# Crystals with the rock-salt structure: volume per atom and density

For 9 crystals with the rock-salt structure we tabulate the volume per atom and density. These are computed results, obtained with PBEsol using VASP 6.6.1. The mean atomic mass in the table is not a calculated result. It follows directly from the chemical formula.

| crystal | mean atomic mass (u) | volume per atom (Å³) | density (g/cm³) |
|---|---|---|---|
| TaBi | 195.0 | 23.68 | 13.67 |
| PtP | 113.0 | 15.28 | 12.29 |
| CuO | 39.8 | 9.11 | 7.25 |
| VN | 32.5 | 8.46 | 6.37 |
| BeTe | 68.3 | 18.68 | 6.07 |
| YSe | 83.9 | 23.04 | 6.05 |
| BaS | 84.7 | 32.20 | 4.37 |
| LiF | 13.0 | 8.05 | 2.67 |
| NaB | 16.9 | 18.50 | 1.52 |

Of the crystals listed, TaBi has the highest density (13.67 g/cm³) and NaB the lowest (1.52 g/cm³). The density and the mean atomic mass tend to rise together: a higher density mostly goes with a higher mean atomic mass.

The trend does not hold for CuO and BaS. Although the density of CuO is higher (7.25 g/cm³ against 4.37 g/cm³), its mean atomic mass of 39.8 u is lower than the 84.7 u of BaS. Why is BaS less dense than CuO when its atoms are heavier? Because each atom occupies more space, 32.20 Å³ against 9.11 Å³. As density is mean atomic mass over volume per atom, that settles it.